The minimum direct gap, electron affinity and mean nearest-neighbour distance of 8 films that contain magnesium were obtained from PBE calculations run in Quantum ESPRESSO 7.5, and the results are tabulated here.

| crystal | crystal structure | film | minimum direct gap (eV) | electron affinity (eV) | mean nearest-neighbour distance (Å) |
|---|---|---|---|---|---|
| CsMgCl3(11-20) | P6_3/mmc | 7.4 Å | 4.75 | 2.0 | 2.693 |
| MgTe(110) | zinc blende | 11.5 Å | 2.46 | 3.3 | 2.773 |
| MgZn4Se4S(11-20) | R3m | 4.0 Å | 2.43 | 3.4 | 2.375 |
| MgZnCdTe3(11-20) | P3m1 | 9.1 Å | 1.77 | 3.7 | 2.714 |
| MgZnO2(10-10) | R-3m | 3.5 Å | 1.44 | 4.1 | 1.987 |
| BaMgAg2O4(001) | – | 9 Å, Mg at the surface | 0.58 | 4.5 | 2.080 |
| MgV2O6(010) | C2/m | 6.9 Å | 2.88 | 4.7 | 1.725 |
| Mg2Zn2ClF7(100) | – | 13 Å, Cl at the surface | 1.47 | 5.4 | 2.059 |

In most cases, a larger electron affinity went with a smaller mean nearest-neighbour distance. MgTe(110) and CsMgCl3(11-20) went against this. With an electron affinity of 3.3 eV, MgTe(110) exceeded CsMgCl3(11-20), at 2.0 eV, yet the mean nearest-neighbour distance of MgTe(110) was 2.773 Å and thus larger than the 2.693 Å of CsMgCl3(11-20). The mean nearest-neighbour distance ranged from 1.725 Å for MgV2O6(010) to 2.773 Å for MgTe(110).